Crystals that contain lithium: mean nearest-neighbour distance, effective hole mass, effective electron mass and band gap

The values of mean nearest-neighbour distance, effective hole mass, effective electron mass and band gap in this table are calculated, not measured. They come from PBE runs in Quantum ESPRESSO 7.5 for 10 crystals that contain lithium.

```
crystal    structure  mean nearest-neighbour distance (Å)  hole mass (mₑ)  electron mass (mₑ)  band gap (eV)
Li2GaInO4     C222_1                               1.9192            1.39               0.383            2.3
Li3PS4         I-42m                               2.2144            1.44               1.148            2.8
Li4SO          P-43m                               1.8592            1.76               0.440            2.7
NaLiNb2S6         R3                               2.3800            1.25               0.606            0.9
Li6CdO4     P4_2/nmc                               1.9615            1.70               0.534            2.7
Li7AgO4        P-43m                               2.0517            1.86               0.541            2.4
NaLiSeS         P3m1                               2.5676            1.35               0.343            0.6
NaLi3I4        Pm-3m                               3.0876            0.73               0.294            4.0
LiInF2        P4/mmm                               2.4952            0.20               0.203            0.8
Li5PS4Cl2       Amm2                               2.2381            1.50               1.243            2.7
```

The mean nearest-neighbour distance ranges from 1.8592 Å for Li4SO to 3.0876 Å for NaLi3I4. In this table, the effective hole mass tends to be smaller where the mean nearest-neighbour distance is larger. Compare Li7AgO4 with Li2GaInO4. The mean nearest-neighbour distance of Li7AgO4 is larger, at 2.0517 Å versus 1.9192 Å. Its effective hole mass, at 1.86 mₑ versus 1.39 mₑ, is larger all the same.